The table below gives the maximum atomic spin moments of 9 crystals of space group P2_1/m that contain oxygen, calculated with PBE+U in VASP 6.6.1. The mean atomic mass comes from the formula of each crystal rather than from the calculations.

| crystal | max. spin moment of an atom (μB) | mean atomic mass (u) |
|---|---|---|
| Mn3SnO7 | 3.9 | 36.0 |
| Li2Cr3O7 | 2.2 | 23.5 |
| Li2Ti2CrO7 | 2.0 | 22.8 |
| VMnP2O8 | 4.6 | 24.7 |
| Mn2As3O10 | 4.3 | 33.0 |
| Ti3MnO7 | 4.6 | 28.2 |
| MnCuP2O8 | 3.9 | 25.7 |
| V3TlO7 | 1.1 | 42.7 |
| Li3FeP2O8 | 4.3 | 19.0 |

No clear trend links the maximum atomic spin moment to the mean atomic mass in the data shown.